Crystals that contain germanium: minimum direct gaps

Below are minimum direct gaps for 8 crystals that contain germanium. The values come from TASK calculations run in GPAW. All crystals were relaxed with PBEsol first. The formula alone gives the mean atomic mass. It is not an output of the calculations.

```
crystal      structure  mean atomic mass (u)  minimum direct gap (eV)
SiGe       zinc blende                  50.4                     2.84
Ge3N4           P6_3/m                  39.1                     3.39
Ge5SnN8            I-4                  42.4                     2.52
GeO2          I4_1/amd                  34.9                     4.46
MgGeO3            C2/m                  29.0                     4.70
Ge4Te2SeS           Pm                  82.1                     0.47
GeSnO4            Cmmm                  42.6                     2.46
GeO2            P3_221                  34.9                     5.33
```

Of all entries, GeO2 (P3_221) shows the largest minimum direct gap (5.33 eV) and Ge4Te2SeS the smallest (0.47 eV). Mostly, the mean atomic mass is lower in crystals whose minimum direct gap is larger. The tendency does not always hold. For SiGe, the minimum direct gap is larger than for Ge5SnN8 (2.84 eV against 2.52 eV), and still its mean atomic mass is higher (50.4 u against 42.4 u). Split the table into the 4 crystals that contain oxygen and the rest. The mean minimum direct gap is 4.24 eV in the first group and 2.31 eV in the second.